Computed degree of spin polarisation near the Fermi level, density of states near the Fermi level and net spin moment per atom for a set of crystals of space group I-4m2

This section turns to 8 crystals of space group I-4m2, whose degree of spin polarisation near the Fermi level, density of states near the Fermi level and net spin moment per atom were computed with PBE as implemented in CP2K and are listed in the table that follows. Before these calculations were carried out, the crystal structures had been relaxed with a different method, PBEsol.

```
crystal    degree of spin polarisation (%)  DOS within 0.2 eV of the Fermi level (states/eV per atom)  net moment per atom (μB)
TiVO4                                 95.0                                                       0.50                     0.165
BaNbMnSb2                             28.1                                                       0.56                     0.452
BaNbMnBi2                             39.9                                                       0.55                     0.409
BaNbMnP2                              18.0                                                       0.50                     0.419
V2GeTe4                               93.1                                                       0.58                     0.572
BaNbMnAs2                             29.6                                                       0.47                     0.426
CaMnFeP2                              47.3                                                       0.71                     0.200
HfVO4                                 99.0                                                       0.54                     0.167
```

No clear relation between the density of states near the Fermi level and the net spin moment per atom emerges from these results. The series BaNbMnP2 0.50 states/eV per atom, BaNbMnAs2 0.47 states/eV per atom, BaNbMnSb2 0.56 states/eV per atom, BaNbMnBi2 0.55 states/eV per atom replaces one element by its heavier counterparts in the same group, but the density of states near the Fermi level does not change monotonically along it. Of all the crystals listed, CaMnFeP2 shows the highest density of states near the Fermi level (0.71 states/eV per atom), while the lowest density of states near the Fermi level belongs to BaNbMnAs2 (0.47 states/eV per atom).